## Calculated net spin moment per atom and formation energy of crystals that contain manganese

This section collects net spin moment per atom and formation energy for 8 crystals that contain manganese. The values are results of PBEsol calculations carried out with GPAW. The mean atomic mass requires no calculation of the crystal. It is obtained from the formula alone.

| crystal | structure | net moment per atom (μB) | formation energy (eV/atom) | mean atomic mass (u) |
|---|---|---|---|---|
| LaMnO3 | cubic perovskite | 0.68 | -2.622 | 48.37 |
| Cs2MnHgF6 | Fm-3m | 0.30 | -2.351 | 63.53 |
| Mn3NiF8 | P2/m | 0.25 | -2.044 | 31.29 |
| CaMnC2O6 | R-3 | 0.50 | -1.879 | 21.50 |
| MgMnO2 | P4/mmm | 0.78 | -1.723 | 27.81 |
| Mn2PBr | P3m1 | 1.75 | 0.071 | 55.19 |
| MnCo3 | P4/mmm | 2.02 | 0.100 | 57.93 |
| Mn2NiHg3 | P4/mmm | 1.25 | 0.276 | 128.39 |

There is a general tendency for the formation energy to be higher in crystals whose net spin moment per atom is larger. Not every pair follows the rule. For LaMnO3 the net spin moment per atom is 0.68 μB and for Mn3NiF8 it is 0.25 μB, yet the formation energy of LaMnO3 (-2.622 eV/atom) is lower than that of Mn3NiF8 (-2.044 eV/atom). Of all entries, Mn3NiF8 shows the smallest net spin moment per atom, 0.25 μB, and MnCo3 the largest, 2.02 μB.